# Crystals that contain selenium: calculated volume per atom, density and band gap

In this example we computed the volume per atom, density and band gap of 18 crystals that contain selenium. Every calculation used r2SCAN and was run in the unnamed plane-wave code.

| crystal | structure | volume per atom (Å³) | density (g/cm³) | band gap (eV) |
|---|---|---|---|---|
| Sb2TeSeS | Cc | 33.6 | 4.76 | 1.25 |
| GeSb2Te2Se2 | Imm2 | 30.3 | 5.71 | 0.00 |
| WMo2Se9 | P-3m1 | 29.8 | 5.05 | 0.00 |
| SrGeSe3 | R32 | 27.9 | 4.74 | 0.00 |
| GeSn5Se6 | C2/m | 26.5 | 5.96 | 0.00 |
| HgSn3Se4 | R-3m | 26.3 | 6.89 | 0.00 |
| In2Au2SeS3 | C2 | 25.5 | 6.49 | 1.74 |
| Ge8Te4SeS3 | R-3m | 23.4 | 5.62 | 0.24 |
| GaCuSe2 | R-3m | 22.7 | 5.32 | 0.39 |
| AgSbSeS | R3m | 22.5 | 6.28 | 0.21 |
| Lu3ZrSe4 | Pm-3m | 21.7 | 8.92 | 0.00 |
| Lu4Se3S | Pm-3m | 21.4 | 9.42 | 0.00 |
| ZnSe | P6_222 | 20.6 | 5.81 | 1.24 |
| SiSeS | P4/mbm | 19.7 | 3.91 | 0.00 |
| MgZn3Se4 | R-3m | 19.2 | 5.79 | 0.00 |
| LiAlNi4Se8 | F-43m | 19.0 | 5.61 | 0.00 |
| NbSe | WC type | 17.8 | 8.00 | 0.00 |
| Zn3SeS2 | P-3m1 | 17.1 | 5.51 | 0.00 |

Sorting the crystals by band gap did not put the volume per atom in any clear order. Two crystals with nearly equal band gap were Sb2TeSeS and ZnSe (1.25 eV and 1.24 eV). Even so, the volume per atom of Sb2TeSeS was 33.6 Å³ and that of ZnSe was 20.6 Å³.